### Calculated distance to the site's neighbours and density of states near the Fermi level of point defects in crystals that contain silicon

The table below lists the distance to the site's neighbours and density of states near the Fermi level of 9 point defects in crystals that contain silicon, calculated with PBE in VASP.

```
crystal   crystal structure                      defect  mean distance to neighbours (Å)  DOS within 0.4 eV of the Fermi level (states/eV per atom)
La3Si2               P4/mbm  Sr-doped, cell of 30 atoms                           3.2772                                                       0.98
TiNiSi2              Pmn2_1                      25% Hf                           2.7957                                                       0.39
WSiGe                  I4mm  Ga-doped, cell of 27 atoms                           2.6964                                                       0.22
Ti2MoSi6               C222  Nb-doped, cell of 36 atoms                           2.6882                                                       0.32
Pd2SiGe              Pmn2_1                    12.5% Ga                           2.6858                                                       0.28
SiGeSn2                Pmm2                      25% As                           2.6518                                                       0.33
Si3Ge                    C2                    12.5% Sb                           2.6399                                                       0.19
CoSi2              fluorite  Cu-doped, cell of 24 atoms                           2.4038                                                       0.29
Si7GeC6                Imm2                    14.3% In                           2.2421                                                       0.08
```

On the whole, the density of states near the Fermi level follows the distance to the site's neighbours, with a larger distance to the site's neighbours usually accompanied by a higher density of states near the Fermi level. For Ga-doped WSiGe and SiGeSn2 with 25% As, the tendency is reversed. Although Ga-doped WSiGe has the larger distance to the site's neighbours (2.6964 Å against 2.6518 Å), its density of states near the Fermi level of 0.22 states/eV per atom is lower than that of SiGeSn2 with 25% As, 0.33 states/eV per atom. For density of states near the Fermi level, the extremes are Sr-doped La3Si2 with 0.98 states/eV per atom and Si7GeC6 with 14.3% In with 0.08 states/eV per atom. Taking only the 5 crystals that contain germanium, the mean density of states near the Fermi level comes to 0.22 states/eV per atom. The remaining crystals give 0.49 states/eV per atom.